## Density of states near the Fermi level, volume per atom and formation energy across crystals that contain germanium

The table below covers 15 crystals that contain germanium and gives the density of states near the Fermi level, volume per atom and formation energy of each. PBEsol calculations in VASP 6.6.1 supply every value.

| crystal | structure | DOS within 0.2 eV of the Fermi level (states/eV per atom) | volume per atom (Å³) | formation energy (eV/atom) |
|---|---|---|---|---|
| LaGe2 | P6/mmm | 0.69 | 23.21 | −0.704 |
| Ta3Si2Ge4 | C2 | 0.39 | 15.32 | −0.384 |
| VCoGe | P6_3/mmc | 1.02 | 12.08 | −0.363 |
| MnCoRu2Ge2 | P3m1 | 0.47 | 12.73 | −0.232 |
| Co3Si4Ge | R3 | 0.64 | 11.99 | −0.151 |
| Ti4GeSn2C | Pm | 0.70 | 18.23 | −0.103 |
| MnAgPtGe | F-43m | 0.36 | 15.28 | −0.048 |
| ZrSi3Ge2C2 | Cm | 0.13 | 14.68 | −0.039 |
| Mg2Ge3 | C2/m | 0.44 | 18.98 | −0.023 |
| Si3Ge4Sn | P3m1 | 0.05 | 22.89 | 0.067 |
| AlAgGe | half-Heusler | 0.23 | 19.05 | 0.108 |
| Ge5Sn2Pb3 | I-4m2 | 0.14 | 30.36 | 0.191 |
| GeSnPb3 | R3m | 0.23 | 36.02 | 0.261 |
| GeSn6C | Pm | 0.25 | 27.70 | 0.392 |
| GeSnC3 | R3m | 0.14 | 12.46 | 0.991 |

The density of states near the Fermi level and the formation energy tend to move in opposite directions: a higher density of states near the Fermi level usually comes with a lower formation energy. The tendency does not hold for GeSn6C and ZrSi3Ge2C2. Although GeSn6C has a higher density of states near the Fermi level (0.25 states/eV per atom, against 0.13 states/eV per atom for ZrSi3Ge2C2), its formation energy of 0.392 eV/atom is higher than the −0.039 eV/atom of ZrSi3Ge2C2. At 0.991 eV/atom, the formation energy of GeSnC3 is the highest in the table. LaGe2 sits at the other end with −0.704 eV/atom. For the 6 crystals that contain tin, the formation energy averages 0.300 eV/atom, compared with −0.204 eV/atom for the rest.

These results describe crystals that may or may not be made in practice, and some of them exist only on paper.